Calculations with PBE in GPAW were carried out for 10 crystals that contain caesium. The table lists the resulting formation energy and band gap. The mean atomic mass was not a result of the calculations. It followed from the chemical formula. Band gaps calculated with PBE were usually smaller than measured ones.

```
crystal     structure  formation energy (eV/atom)  band gap (eV)  mean atomic mass (u)
Cs2TiAsP         Immm                      -0.277           0.00                 83.92
Cs2Cd3SeN2     P6/mmm                       0.129           0.00                 88.75
Cs2ZrAsP         Immm                      -0.275           0.00                 92.59
Cs3Tl2Cl5      P4/mmm                      -1.565           3.54                 98.47
CsBaBr3          Pnma                      -2.153           4.54                101.99
Cs4Sb3AsP2         Cm                      -0.403           0.47                103.38
CsRb        CsCl type                      -0.011           0.00                109.19
Cs2HgPbBr6     P4/mmm                      -1.253           0.00                115.30
CsPb2Br5       I4/mcm                      -1.267           3.04                118.35
Cs2TlBiI6       Fm-3m                      -1.087           1.36                144.06
```

Cs2HgPbBr6 and CsPb2Br5 had nearly the same formation energy (-1.253 eV/atom and -1.267 eV/atom) but clearly different band gap: 0.00 eV against 3.04 eV. Crystals with a higher formation energy generally had a smaller band gap. Against the tendency, Cs4Sb3AsP2 shows a higher formation energy than Cs2HgPbBr6 (-0.403 eV/atom vs. -1.253 eV/atom), while its band gap is larger (0.47 eV vs. 0.00 eV). Averaged over the 3 crystals that contain bromine, the band gap was 2.53 eV. For the rest it was 0.77 eV.